**Computed values of density, formation energy and volume per atom for crystals of space group Pnma**

Listed below are 13 crystals of space group Pnma with their density, formation energy and volume per atom. The values were calculated in CP2K 2026.2 at the PBE level.

| crystal | density (g/cm³) | formation energy (eV/atom) | volume per atom (Å³) |
|---|---|---|---|
| Al2SiO5 | 3.15 | -2.902 | 10.67 |
| TiNiGe | 7.01 | -0.643 | 14.14 |
| ZrAs2 | 6.87 | -0.877 | 19.41 |
| SrZrO3 | 5.26 | -3.292 | 14.33 |
| Ca3AsN | 3.20 | -1.088 | 21.73 |
| Al2SnO5 | 4.33 | -2.299 | 12.11 |
| PtWSi | 15.33 | -0.249 | 14.69 |
| Al2GeO5 | 3.79 | -2.435 | 11.33 |
| MoGe2 | 8.22 | -0.154 | 16.23 |
| TiO2 | 2.61 | -3.017 | 16.96 |
| RhGe | 9.25 | -0.503 | 15.75 |
| CoWP | 12.46 | -0.409 | 12.16 |
| HfMoSi | 10.10 | -0.750 | 16.58 |

No crystal in the table had a formation energy above that of MoGe2, which was -0.154 eV/atom, or below that of SrZrO3, which was -3.292 eV/atom. In most cases, a higher formation energy went with a higher density. Ca3AsN and SrZrO3 went against this. With a formation energy of -1.088 eV/atom, Ca3AsN exceeded SrZrO3, at -3.292 eV/atom, yet the density of Ca3AsN was 3.20 g/cm³ and thus lower than the 5.26 g/cm³ of SrZrO3. The values for MoGe2 and CoWP did not follow the tendency either. The formation energy was -0.154 eV/atom for MoGe2 and -0.409 eV/atom for CoWP, so it was higher for MoGe2, and yet the density of MoGe2, at 8.22 g/cm³, was lower than the 12.46 g/cm³ of CoWP. Splitting the table into the 5 crystals that contain oxygen and the rest gave mean formation energies of -2.789 eV/atom and -0.584 eV/atom. As is usual for PBE, the calculated volumes tend to be slightly larger than measured ones, so the densities are slightly low.